The volume per atom and minimum optical phonon frequency tabulated here were calculated for 6 crystals that contain platinum. The calculations used PBE and were run in GPAW.

```
crystal     structure  volume per atom (Å³)  min. optical phonon at Γ (cm⁻¹)
ZrPtSi   half-Heusler                 19.16                              205
ScPt3      Cu3Au type                 16.06                              116
PtW            P4/mmm                 15.57                              105
TaAl2Pt        I4/mmm                 15.98                               93
PtRe             Pmma                 15.06                               74
PtSi            P2_13                 15.29                               48
```

Of the crystals listed, ZrPtSi has the largest volume per atom, at 19.16 Å³, and PtRe the smallest volume per atom, at 15.06 Å³. Crystals with a higher minimum optical phonon frequency tend, on the whole, to have a larger volume per atom as well. One departure from the trend involves PtW and TaAl2Pt. The minimum optical phonon frequency is 105 cm⁻¹ for PtW and 93 cm⁻¹ for TaAl2Pt, whereas the volume per atom is 15.57 Å³ and 15.98 Å³ respectively, so the volume per atom of PtW is smaller despite its higher minimum optical phonon frequency.